Zirconium-doped crystals that contain cobalt: distance to the site's neighbours, density of states near the Fermi level and change in volume per atom

Each of the 7 zirconium-doped crystals that contain cobalt below appears with its distance to the site's neighbours, density of states near the Fermi level and change in volume per atom, computed with PBE in VASP.

| crystal | crystal structure | defect | mean distance to neighbours (Å) | DOS within 0.4 eV of the Fermi level (states/eV per atom) | change in volume (%) |
|---|---|---|---|---|---|
| TiCo6W | P4/mmm | Zr-doped, cell of 32 atoms | 2.6033 | 1.085 | 1.47 |
| TaNbCo6 | P4/mmm | Zr-doped, cell of 32 atoms | 2.6121 | 1.141 | 0.80 |
| TiCrCo4 | F-43m | Zr-doped, cell of 24 atoms | 2.8339 | 1.436 | 2.64 |
| TiNbCo4 | F-43m | Zr-doped, cell of 24 atoms | 2.8472 | 1.491 | 1.10 |
| TaCo2 | cubic Laves | Zr-doped, cell of 24 atoms | 2.8600 | 1.427 | 1.06 |
| YGa5Co | P4/mmm | Zr-doped, cell of 28 atoms | 2.9424 | 0.350 | -1.76 |
| HfCo2Si2 | I4/mmm | Zr-doped, −1.5% biaxial strain in the (001) plane, cell of 25 atoms | 2.9530 | 0.538 | 0.17 |

At 1.491 states/eV per atom, the density of states near the Fermi level of Zr-doped TiNbCo4 is the highest in the table, while Zr-doped YGa5Co has the lowest, 0.350 states/eV per atom. On the whole, the change in volume per atom follows the density of states near the Fermi level, with a higher density of states near the Fermi level usually accompanied by a larger change in volume per atom. This does not hold for Zr-doped TaCo2 and Zr-doped TiCo6W. The density of states near the Fermi level of Zr-doped TaCo2 is higher (1.427 states/eV per atom against 1.085 states/eV per atom), while its change in volume per atom is smaller (1.06 % against 1.47 %). A mean density of states near the Fermi level of 1.337 states/eV per atom holds for the 3 crystals that contain titanium, against 0.864 states/eV per atom for all others.